The following table gives the volume per atom, formation energy, minimum optical phonon frequency and maximum zone-centre phonon frequency without LO shift for 10 crystals that contain titanium. Every entry is the result of a PET-OMat-S calculation performed with UPET.

| crystal | structure | volume per atom (Å³) | formation energy (eV/atom) | min. optical phonon at Γ (cm⁻¹) | max. phonon at Γ, no LO shift (cm⁻¹) |
|---|---|---|---|---|---|
| Ti2CN | P4/mmm | 9.88 | -1.3651 | 294.8 | 609 |
| TiTa2VB4 | P2/m | 11.41 | -0.5312 | 143.5 | 660 |
| TiAlCu2 | P4/mmm | 13.82 | -0.2051 | 143.2 | 277 |
| TiCu2Mo | Pmmm | 13.93 | 0.0749 | 109.7 | 257 |
| TiNiSi2 | P4/mmm | 12.82 | -0.5006 | 84.3 | 392 |
| HfTi2TaSi4 | Pmm2 | 15.86 | -0.4287 | 44.8 | 383 |
| TiNiBi2Te6 | R3 | 30.59 | -0.1966 | 44.8 | 171 |
| Zr2Ti2Pt3Si5 | C2 | 16.34 | -0.5780 | 35.6 | 416 |
| TiRuSn | P6_3/mmc | 16.94 | -0.3172 | -86.0 | 276 |
| TiNb2N3 | P2/m | 10.60 | -1.1955 | -174.9 | 547 |

On the whole, crystals with a larger volume per atom have a lower maximum zone-centre phonon frequency without LO shift, although there are exceptions. A counterexample: Zr2Ti2Pt3Si5 (volume per atom 16.34 Å³, maximum zone-centre phonon frequency without LO shift 416 cm⁻¹) and TiAlCu2 (volume per atom 13.82 Å³, maximum zone-centre phonon frequency without LO shift 277 cm⁻¹). The volume per atom of Zr2Ti2Pt3Si5 is larger, yet its maximum zone-centre phonon frequency without LO shift is higher. The phonon frequencies in the table include negative values where the computed frequency is imaginary. I read each of these as a sign that the structure is not stable in this form.